For 9 crystals that contain molybdenum, the table gives the formation energy and minimum direct gap. These are calculated values, obtained with rev-vdW-DF2 in Quantum ESPRESSO 7.5. Unlike the other columns, the mean atomic mass comes from the formula alone and needs no calculation.

```
crystal     structure  mean atomic mass (u)  formation energy (eV/atom)  minimum direct gap (eV)
WMoSeS3          P3m1                 75.82                       -0.89                     1.57
MoSe2             R3m                 84.63                       -0.68                     1.49
WMoSe2S2         P3m1                 83.64                       -0.81                     1.41
WMoTe2S2         P3m1                 99.85                       -0.48                     1.26
WMo3Te4S4          Pm                 92.53                       -0.57                     1.04
Mo4Te4Se3S         Pm                 96.93                       -0.46                     0.94
WMo3Te4Se4         Pm                108.16                       -0.39                     0.89
WMoTe3Se       P2_1/m                123.59                       -0.23                     0.86
Mo4Te5Se3        P3m1                104.89                       -0.37                     0.77
```

At -0.23 eV/atom, WMoTe3Se tops the table in formation energy, while WMoSeS3 sits at the bottom with -0.89 eV/atom. The mean atomic mass mostly follows the formation energy. Crystals whose formation energy is higher generally show a higher mean atomic mass. Compare Mo4Te4Se3S with WMoTe2S2. The formation energy is -0.46 eV/atom for Mo4Te4Se3S and -0.48 eV/atom for WMoTe2S2, so Mo4Te4Se3S has the higher formation energy. Even so, its mean atomic mass is lower: 96.93 u against 99.85 u. Among these crystals, 6 contain tellurium. Their mean formation energy is -0.42 eV/atom, while the rest have a mean formation energy of -0.79 eV/atom. Not every crystal here has been made, and these calculations cannot tell which ones can be. Some exist only on paper.